## Calculated Debye temperature and lattice parameter a for crystals of space group Imma that contain oxygen

The table lists 6 crystals of space group Imma that contain oxygen together with their Debye temperature and lattice parameter a. All values were calculated with PBE in the unnamed plane-wave code.

| crystal | elastic Debye temperature (K) | a (Å) |
|---|---|---|
| MgZnSnO4 | 470.0 | 6.15 |
| YAlO3 | 657.7 | 5.25 |
| In2SiGeO7 | 543.7 | 6.75 |
| ScZnGaO4 | 551.5 | 6.04 |
| Mg2SnO4 | 556.3 | 6.12 |
| La2ZrHfO7 | 478.8 | 7.67 |

Of all the crystals here, La2ZrHfO7 has the largest lattice parameter a, with 7.67 Å. The smallest lattice parameter a is found for YAlO3, with 5.25 Å. Most crystals with a higher Debye temperature have a smaller lattice parameter a. This is a tendency, not a strict rule. Not every pair fits. Compare In2SiGeO7 (Debye temperature 543.7 K, lattice parameter a 6.75 Å) with MgZnSnO4 (Debye temperature 470.0 K, lattice parameter a 6.15 Å). The Debye temperature is higher for In2SiGeO7, and yet the lattice parameter a is larger.